# Crystals of four elements: calculated volume per atom and formation energy

For 10 crystals of four elements, we calculated the volume per atom and formation energy with PBE, using GPAW 26.7.0, and the results are collected in the table below.

| crystal | structure | volume per atom (Å³) | formation energy (eV/atom) |
|---|---|---|---|
| YNi2B2C | I4/mmm | 10.9 | -0.54 |
| HfTiMo2O8 | Pmmm | 11.8 | -2.43 |
| TiAl2CoNi2 | P3m1 | 12.5 | -0.60 |
| Zr2ZnInNi | Cmmm | 18.3 | -0.43 |
| KFeNiAs2 | I-4m2 | 20.0 | -0.36 |
| ZrHf2TiSe8 | C222 | 26.1 | -1.12 |
| Ga2InSbAs2 | Cm | 27.7 | -0.25 |
| InAuTeSe | R3m | 32.2 | -0.27 |
| Cs2RbSn3I9 | P-3m1 | 49.4 | -1.06 |
| BaPbAsI | Pmm2 | 51.3 | -0.74 |

Across these crystals, knowing the volume per atom says little about the formation energy. The 3 crystals that contain titanium have a mean formation energy of -1.38 eV/atom, while the others average -0.52 eV/atom.